Below are the density of states near the Fermi level and distance to the site's neighbours of 8 point defects in crystals that contain niobium. They were calculated with CP2K 2026.2, using rev-vdW-DF2.

| crystal | crystal structure | defect | DOS within 0.4 eV of the Fermi level (states/eV per atom) | mean distance to neighbours (Å) |
|---|---|---|---|---|
| TiNbPb2O6 | Pmm2 | 8.33% N | 0.2 | 2.045 |
| Nb2AsP | Imm2 | 11.1% Si | 0.3 | 2.603 |
| NbSi2 | P6_222 | 16.7% V | 0.3 | 2.674 |
| Nb2Mo2Se3S5 | P3m1 | 16.7% Sb | 0.4 | 3.040 |
| NbSnSeS3 | P3m1 | Ta-doped, cell of 24 atoms | 0.4 | 2.509 |
| Ta3NbS8 | C2/m | 6.25% P | 0.5 | 2.468 |
| NbMoS4 | – | 16.7% Al, sheet | 0.5 | 2.522 |
| NbS2 | R3m | 8.33% Sb | 0.6 | 2.671 |

No clear relation between distance to the site's neighbours and density of states near the Fermi level was seen in this table. NbSi2 with 16.7% V and NbS2 with 8.33% Sb had nearly the same distance to the site's neighbours (2.674 Å and 2.671 Å), but their density of states near the Fermi level differed clearly (0.3 states/eV per atom against 0.6 states/eV per atom). The calculated distance to the site's neighbours was largest for Nb2Mo2Se3S5 with 16.7% Sb (3.040 Å) and smallest for TiNbPb2O6 with 8.33% N (2.045 Å).